Density and band gap of crystals that contain hydrogen

We calculate the density and band gap of 14 crystals that contain hydrogen with PBE+D3(BJ) in VASP 6.6.1, and the following table reports the results. Unlike the other columns, the mean atomic mass requires no calculation, since the formula determines it.

```json
[
  {"crystal": "HSe12", "structure": "C2", "density (g/cm³)": 5.3, "band gap (eV)": 0.0, "mean atomic mass (u)": 72.97},
  {"crystal": "Sc12H", "structure": "P1", "density (g/cm³)": 3.0, "band gap (eV)": 0.0, "mean atomic mass (u)": 41.58},
  {"crystal": "Sn8HSe8", "structure": "F-43m", "density (g/cm³)": 6.2, "band gap (eV)": 0.0, "mean atomic mass (u)": 93.09},
  {"crystal": "SnH3", "structure": "ReO3 type", "density (g/cm³)": 3.3, "band gap (eV)": 0.0, "mean atomic mass (u)": 30.43},
  {"crystal": "HC2", "structure": "P6/mmm", "density (g/cm³)": 1.4, "band gap (eV)": 0.0, "mean atomic mass (u)": 8.34},
  {"crystal": "Na3TeH", "structure": "Pm-3m", "density (g/cm³)": 3.3, "band gap (eV)": 2.9, "mean atomic mass (u)": 39.52},
  {"crystal": "RbH", "structure": "rock salt", "density (g/cm³)": 2.7, "band gap (eV)": 2.9, "mean atomic mass (u)": 43.24},
  {"crystal": "AgH8O4F", "structure": "P1", "density (g/cm³)": 2.0, "band gap (eV)": 3.1, "mean atomic mass (u)": 14.21},
  {"crystal": "H7C2SN", "structure": "Cc", "density (g/cm³)": 1.2, "band gap (eV)": 3.7, "mean atomic mass (u)": 7.01},
  {"crystal": "H2C3Br", "structure": "P2_1/c", "density (g/cm³)": 2.4, "band gap (eV)": 3.8, "mean atomic mass (u)": 19.66},
  {"crystal": "NaH", "structure": "rock salt", "density (g/cm³)": 1.5, "band gap (eV)": 3.9, "mean atomic mass (u)": 12.00},
  {"crystal": "H16CO7", "structure": "P1", "density (g/cm³)": 0.9, "band gap (eV)": 4.5, "mean atomic mass (u)": 5.84},
  {"crystal": "H23C2NO10", "structure": "P1", "density (g/cm³)": 0.9, "band gap (eV)": 4.7, "mean atomic mass (u)": 6.14},
  {"crystal": "H4CO", "structure": "P2_12_12_1", "density (g/cm³)": 1.1, "band gap (eV)": 5.6, "mean atomic mass (u)": 5.34}
]
```

A mean density of 1.3 g/cm³ characterizes the 6 crystals that contain carbon, compared with 3.4 g/cm³ for the others. Crystals with a higher mean atomic mass mostly have a higher density as well. One exception concerns RbH and SnH3: RbH has the higher mean atomic mass, 43.24 u compared with 30.43 u, but its density, 2.7 g/cm³, is lower than the 3.3 g/cm³ of SnH3. What makes RbH less dense than SnH3, in spite of its heavier atoms, is the volume per atom. It amounts to 26.17 Å³ for RbH and to 15.21 Å³ for SnH3.

With PBE+D3(BJ), calculated band gaps typically fall below the measured values.